# Results for point defects in crystals that contain silicon: maximum shift of a host atom and outward shift of the neighbours

Using LAMMPS 22 Jul 2025 with Tersoff, I calculated the maximum shift of a host atom and outward shift of the neighbours of 16 point defects in crystals that contain silicon, and these are the values.

| crystal | crystal structure | defect | max. shift of a host atom (Å) | mean outward shift of neighbours (Å) |
|---|---|---|---|---|
| SiC | I-4m2 | C vacancy, +1% biaxial strain in the (001) plane, cell of 31 atoms | 0.1 | 0.12 |
| SiGe3 | P3m1 | Si-on-Ge antisite (site 3 of 9), cell of 36 atoms | 0.0 | −0.03 |
| Si3C2 | R-3m | C-on-Si antisite (next to 1 C), cell of 40 atoms | 0.4 | −0.44 |
| Si3Ge2 | C2/m | Ge vacancy (next to 3 Ge and 1 Si), cell of 29 atoms | 0.2 | 0.13 |
| Si7Ge5 | P3m1 | Si vacancy (site 6 of 7), cell of 35 atoms | 2.5 | −0.59 |
| Si7Ge | Cm | Si-on-Ge antisite, cell of 32 atoms | 0.0 | −0.03 |
| SiGe7 | Amm2 | Ge vacancy (site 4 of 5), cell of 31 atoms | 0.1 | 0.10 |
| Si2Ge | P3m1 | Si-on-Ge antisite (site 2 of 4), cell of 48 atoms | 0.0 | −0.03 |
| SiGe | Cm | Ge-on-Si antisite (site 1 of 5), cell of 30 atoms | 0.0 | 0.03 |
| Si3Ge5 | P3m1 | Ge vacancy (site 4 of 5), cell of 31 atoms | 0.1 | 0.08 |
| SiGe6 | R-3m | Si vacancy, cell of 55 atoms | 2.5 | −0.59 |
| Si7C | C2/m | Si vacancy (site 1 of 7), cell of 31 atoms | 0.5 | 0.06 |
| Si4Ge | C2/m | Ge-on-Si antisite (site 1 of 4), cell of 30 atoms | 0.0 | 0.03 |
| Si15Ge | Amm2 | Si vacancy (site 7 of 8), cell of 31 atoms | 0.2 | 0.18 |
| Si9Ge | I-4 | Si vacancy (site 2 of 3), cell of 39 atoms | 0.2 | 0.22 |
| SiGe2 | Imm2 | Si-on-Ge antisite (next to 4 Ge), cell of 30 atoms | 0.0 | −0.03 |

I find no clear link between the outward shift of the neighbours and the maximum shift of a host atom in this set.